Calculations with LDA, run in Quantum ESPRESSO, gave the work function and surface energy of 18 films with (001) faces, which are listed in the table.

```
crystal        crystal structure    film  work function (eV)  surface energy (J/m²)
CuAgF4(001)               P2_1/c  10.6 Å               6.819                  0.312
Ni3CuPt2(001)               P2/m  18.7 Å               5.758                  2.033
VNi2(001)                   Immm   7.4 Å               5.280                  3.326
Ru(001)                      fcc  13.1 Å               5.273                  3.650
Co2NiSi6(001)               Immm  11.2 Å               5.169                  2.080
FeB(001)                    Pnma   3.9 Å               5.140                  3.557
TiVSi4(001)                 P2/c   8.7 Å               4.883                  2.328
PdSi(001)                   Pnma  12.1 Å               4.784                  1.916
NiGe(001)                   Pnma   8.5 Å               4.761                  1.796
RhSn(001)                  P2_13  10.2 Å               4.671                  1.300
WSiGe(001)                  Cmcm  11.5 Å               4.621                  2.307
TiSi(001)                   Pnma   7.4 Å               4.297                  2.857
HfC(001)               rock salt   9.2 Å               4.238                  2.136
NbC(001)               rock salt   8.9 Å               3.886                  1.846
Ti2N(001)               I4_1/amd   8.7 Å               3.826                  2.318
ZrHf2C3(001)                Immm   9.8 Å               3.779                  4.087
LiCd(001)                  Fd-3m  11.3 Å               3.595                  0.922
HfN(001)               rock salt   8.9 Å               2.557                  1.964
```

The work function ranged from 2.557 eV for HfN(001) to 6.819 eV for CuAgF4(001), so these two crystals had the smallest and the largest work function in the set. The surface energy did not follow the work function in any clear way across these crystals. Among the crystals in the table, 3 contain hafnium. Their mean work function came to 3.525 eV, while the remaining crystals averaged 4.851 eV.